Computed elastic constant C12, minimum direct gap and elastic constant C11 of crystals that contain vanadium

We calculate the elastic constant C12, minimum direct gap and elastic constant C11 of 14 crystals that contain vanadium with PBEsol, using VASP 6.6.1, and collect the results below.

```
crystal      structure  C12 (GPa)  minimum direct gap (eV)  C11 (GPa)
Na3VSe4          I-43m       14.9                     0.54       43.5
LuVS4         I4_1/amd       20.6                     0.65      122.5
VFeSb     half-Heusler      112.7                     0.98      310.4
VCoSi     half-Heusler      139.8                     0.99      348.2
VFeP      half-Heusler      164.0                     1.00      377.8
VFeBi     half-Heusler      102.3                     1.01      266.2
VRuSb     half-Heusler      141.8                     1.05      254.8
Rb3VO8           I-42m       22.5                     1.31       75.2
Sr2ScVO6          I4/m       95.3                     1.43      277.3
V2Cd2O7          Fd-3m      133.8                     1.75      298.3
LuVO4         I4_1/amd       55.9                     2.86      268.3
LaVO4         I4_1/amd       38.7                     3.04      199.3
VGa3O7             R3m       97.6                     3.32      194.2
Sr3V2O8           R-3m       54.9                     3.77      124.4
```

These results do not tie the minimum direct gap to the elastic constant C11 in any consistent way. The elastic constant C11 hardly separates VFeBi (266.2 GPa) from LuVO4 (268.3 GPa), while the minimum direct gap does: 1.01 eV against 2.86 eV. Averaged over the 7 crystals that contain oxygen, the minimum direct gap is 2.50 eV. The other crystals average 0.89 eV.